I ran 8 crystals of space group Cm through UPET at the PET-OMat-S level. The table gives their Poisson's ratio, transverse speed of sound, longitudinal speed of sound and minimum optical phonon frequency.

| crystal | Poisson's ratio | transverse speed of sound (km/s) | longitudinal speed of sound (km/s) | min. optical phonon at Γ (cm⁻¹) |
|---|---|---|---|---|
| Zn4Al5Au | 0.38 | 1.748 | 4.039 | 50.48 |
| TaNbBi2 | 0.37 | 1.601 | 3.514 | 43.96 |
| AlB3As2P2 | 0.21 | 4.641 | 7.682 | 86.44 |
| Zn2CdHgTe4 | 0.31 | 1.640 | 3.134 | 22.46 |
| CoIr2Ru | 0.29 | 2.757 | 5.050 | 100.94 |
| GaIn2AsP2 | 0.26 | 2.607 | 4.608 | 44.24 |
| Cd5PbS6 | 0.39 | 1.562 | 3.649 | 36.72 |
| AlB5P2N4 | 0.25 | 5.056 | 8.814 | 139.12 |

AlB5P2N4 has the highest minimum optical phonon frequency, at 139.12 cm⁻¹. Zn2CdHgTe4 has the lowest, at 22.46 cm⁻¹. There is a rough trend. A higher longitudinal speed of sound mostly comes with a higher minimum optical phonon frequency. The trend breaks for AlB3As2P2 and CoIr2Ru. Their longitudinal speeds of sound are 7.682 km/s and 5.050 km/s, their minimum optical phonon frequencies 86.44 cm⁻¹ and 100.94 cm⁻¹. So AlB3As2P2 has the higher longitudinal speed of sound but a lower minimum optical phonon frequency. Of these crystals, 3 contain aluminium. Their mean minimum optical phonon frequency is 92.01 cm⁻¹, against 49.66 cm⁻¹ for the rest.